Computed change in volume per atom and maximum gap near the Fermi level of lead-doped crystals

This table gives calculated values of the change in volume per atom and maximum gap near the Fermi level for 17 lead-doped crystals. All values come from PBEsol calculations run in the unnamed plane-wave code.

```
crystal     crystal structure                      defect  change in volume (%)  max. gap near the Fermi level (eV)
Sr2GeS4                P2_1/m  Pb-doped, cell of 28 atoms                   0.1                               2.011
ScN               zinc blende  Pb-doped, cell of 32 atoms                   2.0                               1.573
Ga4GeO8                  C2/m  Pb-doped, cell of 26 atoms                   6.5                               1.224
Na2Al3AgO6               C2/m  Pb-doped, cell of 48 atoms                   4.3                               1.184
LaBi2IO4               P4/mmm  Pb-doped, cell of 32 atoms                   0.2                               1.160
Ga2S3                    P6_1  Pb-doped, cell of 30 atoms                   4.0                               1.097
Al4GaAs5                   Cm  Pb-doped, cell of 50 atoms                   1.7                               0.984
ZnTe                 wurtzite  Pb-doped, cell of 36 atoms                   3.0                               0.778
KY2CuS4                  Cmcm  Pb-doped, cell of 32 atoms                   4.2                               0.647
Al3InAs3P                  Pm  Pb-doped, cell of 32 atoms                   2.5                               0.644
CdSiP2                  I-42d  Pb-doped, cell of 40 atoms                   1.5                               0.606
Mg2C             antifluorite  Pb-doped, cell of 48 atoms                   2.7                               0.529
GaInS3                    R3c  Pb-doped, cell of 40 atoms                   3.2                               0.422
Si                       Cmcm  Pb-doped, cell of 60 atoms                   1.4                               0.361
Al2Ga4P5N                  C2  Pb-doped, cell of 36 atoms                   2.5                               0.311
ScAlInN3                P-3m1  Pb-doped, cell of 48 atoms                   1.8                               0.247
Ba3In2O5F2             I4/mmm  Pb-doped, cell of 24 atoms                   3.8                               0.243
```

For these crystals, knowing the maximum gap near the Fermi level tells you little about the change in volume per atom. The largest change in volume per atom in the table belongs to Pb-doped Ga4GeO8 and the smallest change in volume per atom to Pb-doped Sr2GeS4.